We calculated work function, density of states near the Fermi level and surface energy for 9 films that contain indium. The runs used PBEsol in VASP 6.6.1. Results are in the table.

```
crystal            crystal structure    film  work function (eV)  DOS within 0.2 eV of the Fermi level (states/eV per atom)  surface energy (J/m²)
InBi(110)                zinc blende  11.8 Å               4.105                                                        0.0                   0.33
InAu3BiSb(010)                P2_1/m   8.2 Å               4.069                                                        0.3                   0.48
Na2Li4InSb(10-10)               R-3m   6.9 Å               3.136                                                        0.4                   0.62
In4CuAg(110)                    Cmme   9.4 Å               4.158                                                        0.4                   0.65
InAgAu(110)             half-Heusler   9.0 Å               4.447                                                        0.4                   0.80
In2Sn(010)                      C2/m   6.7 Å               4.046                                                        0.5                   0.44
InSn(010)                       C2/m   8.5 Å               4.024                                                        0.6                   0.52
GaInP2(11-20)                   R-3m   5.6 Å               4.747                                                        0.7                   0.85
Sc2In(11-20)                P6_3/mmc  10.0 Å               3.834                                                        1.3                   1.26
```

Sorting by density of states near the Fermi level roughly sorts by surface energy too. A higher density of states near the Fermi level mostly means a higher surface energy. Compare InSn(010) and InAgAu(110). Density of states near the Fermi level: 0.6 states/eV per atom and 0.4 states/eV per atom. Surface energy: 0.52 J/m² and 0.80 J/m². So InSn(010) has the higher density of states near the Fermi level but the lower surface energy.